## Crystals that contain arsenic, calculated effective hole mass and band gap

For 7 crystals that contain arsenic, the effective hole mass and band gap below were calculated with PBE using Quantum ESPRESSO 7.5. The mean atomic mass is not calculated but follows from the formula.

| crystal | structure | mean atomic mass (u) | hole mass (mₑ) | band gap (eV) |
|---|---|---|---|---|
| Al8As3P5 | Pm | 37 | 0.35 | 1.68 |
| Li2Zn2AsP | R3m | 42 | 0.16 | 0.92 |
| Al3Ga2As2P3 | Imm2 | 46 | 0.24 | 1.51 |
| Al8As7P | Pm | 48 | 0.24 | 1.40 |
| Al2GaAs2P | Imm2 | 51 | 0.22 | 1.48 |
| Bi2AsPO8 | C2 | 54 | 1.61 | 3.38 |
| TaPbAsO6 | P312 | 62 | 0.62 | 1.53 |

Bi2AsPO8 has the largest band gap in the table (3.38 eV), Li2Zn2AsP the smallest band gap (0.92 eV). Where the effective hole mass is larger, the band gap is mostly larger as well. The tendency fails for Al8As7P compared with Al2GaAs2P: effective hole mass 0.24 mₑ against 0.22 mₑ, yet band gap 1.40 eV against 1.48 eV, so its band gap is smaller despite its larger effective hole mass. Band gaps calculated with PBE are usually smaller than measured ones. Some of these crystals exist only on paper, and calculations of this kind do not show whether all of them can be made.